Results for fluorine-doped crystals that contain nitrogen: change in volume per atom and distance to the site's neighbours

Calculated with r2SCAN in VASP, the change in volume per atom and distance to the site's neighbours of 7 fluorine-doped crystals that contain nitrogen are collected in the table below.

| crystal | crystal structure | defect | change in volume (%) | mean distance to neighbours (Å) |
|---|---|---|---|---|
| HfN | rock salt | F-doped, cell of 32 atoms | 1.3 | 2.458 |
| ZrTiCN | R3m | F-doped, cell of 28 atoms | 1.2 | 2.399 |
| Hf2TiCN2 | P3m1 | F-doped, cell of 24 atoms | 0.6 | 2.379 |
| TaNb2CN2 | P3m1 | F-doped, cell of 24 atoms | 0.6 | 2.319 |
| Mg3BN3 | P6_3/mmc | F-doped, cell of 42 atoms | 1.2 | 1.973 |
| Ti2N2O | Cmc2_1 | F-doped, cell of 30 atoms | 1.2 | 1.949 |
| BN | zinc blende | F-doped, cell of 32 atoms | 2.6 | 1.863 |

Of all entries, F-doped HfN has the largest distance to the site's neighbours, at 2.458 Å, and F-doped BN the smallest, at 1.863 Å. For this set of crystals, distance to the site's neighbours and change in volume per atom vary without any clear connection. Averaged over the 3 crystals that contain carbon, the distance to the site's neighbours is 2.366 Å. For the rest it is 2.061 Å.